The table lists 12 crystals of three elements with their shear modulus and density. We calculate all values with PET-OMAD-S in UPET.

| crystal | structure | shear modulus (GPa) | density (g/cm³) |
|---|---|---|---|
| KLiO | I4/mmm | 8.52 | 1.761 |
| Na3PSe4 | P-42_1c | 10.40 | 3.647 |
| Ca2GaIn | Amm2 | 22.64 | 4.053 |
| Sr3MgSe4 | Pm-3m | 28.02 | 4.493 |
| YSc3Sb4 | Pm-3m | 35.31 | 5.756 |
| YGa2Pd | Cmmm | 31.83 | 7.307 |
| ScAlRh2 | P4/mmm | 77.69 | 7.930 |
| ZrInCu2 | Heusler | 46.66 | 8.672 |
| Al2Cu4Pt | R3m | 59.63 | 9.095 |
| Pt4SiGe | C2/m | 53.12 | 15.404 |
| Pt6Si2Ge | P-62m | 26.30 | 16.374 |
| Pt3W2Ge | Cm | 90.77 | 18.954 |

Crystals with a higher shear modulus mostly have a higher density as well. An exception is ScAlRh2 against Pt6Si2Ge: ScAlRh2 has the higher shear modulus of the two (77.69 GPa against 26.30 GPa), yet its density of 7.930 g/cm³ is lower than that of Pt6Si2Ge (16.374 g/cm³). The mean density is 16.911 g/cm³ for the 3 crystals that contain germanium and 5.857 g/cm³ for all others. The density of Pt3W2Ge is 18.954 g/cm³. This is the highest value here. The lowest value belongs to KLiO, at 1.761 g/cm³.